Band gaps in crystals that contain iodine

For 11 crystals that contain iodine, band gaps were calculated with revTPSS, using VASP. The table gives the results. Before these calculations, all structures had been relaxed with PBE. Mean atomic mass is a property of the formula, not a result of these runs.

```
crystal       structure  band gap (eV)  mean atomic mass (u)
K2AlAuI6         P4/mmm           0.00                   106
Cs2HgPdI3Cl3       Fmm2           1.42                   106
NaBiI2F2           P4mm           1.63                    87
Cs2HgPdICl5        I4mm           1.42                    88
Cs2HgPdI6        I4/mmm           1.08                   133
Ag2IBr           P4/nmm           0.91                   106
BaPbAsI            Pmm2           0.20                   137
NaAg4I5            C2/m           1.46                   109
Cs2HgPdI5Cl        Fmm2           1.24                   124
Co2PI             P-6m2           0.00                    69
Ag2IBr             Imm2           0.78                   106
```

In this table, mean atomic mass and band gap show no clear relation. Of the crystals listed, 3 contain chlorine. For them the band gap averages 1.36 eV. The remaining crystals average 0.76 eV.